**Point defects in crystals that contain tellurium: change in volume per atom and distance to the site's neighbours**

Calculated change in volume per atom and distance to the site's neighbours for 9 point defects in crystals that contain tellurium. Method PBE, program VASP 6.6.1.

| crystal | crystal structure | defect | change in volume (%) | mean distance to neighbours (Å) |
|---|---|---|---|---|
| MgTe | zinc blende | I-doped, cell of 32 atoms | 2.2 | 3.05 |
| HgZnTe2 | P-4m2 | 25% In | 4.8 | 2.89 |
| Mg2Cd3Te5 | R3m | Cl-doped, cell of 30 atoms | 0.4 | 2.88 |
| MgZn3Te4 | P-43m | 8.33% Ga | 1.4 | 2.81 |
| Sn2TeS3 | Ima2 | Sb-doped, cell of 24 atoms | 0.0 | 2.80 |
| B2Te5 | I4/m | 6.25% Zn | 0.0 | 2.62 |
| Zn2CdTe3 | P3m1 | 8.33% As | -2.4 | 2.50 |
| ZnHgTeS | R3m | 14.3% As | -1.9 | 2.48 |
| ReTeS | F-43m | Ta-doped, cell of 24 atoms | 1.1 | 2.39 |

In most rows a larger distance to the site's neighbours goes with a larger change in volume per atom. Counterexample: distance to the site's neighbours of Sb-doped Sn2TeS3 is larger than that of Ta-doped ReTeS (2.80 Å, 2.39 Å), yet the change in volume per atom of Sb-doped Sn2TeS3 is smaller (0.0 %, 1.1 %). The largest distance to the site's neighbours belongs to I-doped MgTe (3.05 Å) and the smallest to Ta-doped ReTeS (2.39 Å).